### Results for crystals that contain silicon: effective electron mass and effective hole mass

This table contains 8 crystals that contain silicon together with their effective electron mass and effective hole mass. None of the values were taken from elsewhere, since I calculated all of them with LDA in GPAW 26.7.0. The crystal structures used here had already been relaxed with r2SCAN.

```
crystal,electron mass (mₑ),hole mass (mₑ)
ZnSiAs2 (I-42d),0.06,0.1
MgZnSi2As4 (I-4),0.09,0.2
Si5GeN8 (Cc),0.60,1.4
HfSi2GeO8 (P-1),0.50,1.6
ZrSi2GeO8 (P-1),0.57,1.6
ScNbSi2O8 (I-4m2),1.89,2.4
SiGeO4 (P2_1),0.55,2.6
SiO2 (I-42d),1.41,3.4
```

As far as I can see, the effective electron mass tends to be larger where the effective hole mass is larger, with some exceptions. An example that breaks the pattern is SiGeO4 compared with Si5GeN8. Its effective hole mass (2.6 mₑ) is larger than that of Si5GeN8 (1.4 mₑ), and still its effective electron mass (0.55 mₑ) is smaller than the 0.60 mₑ of Si5GeN8.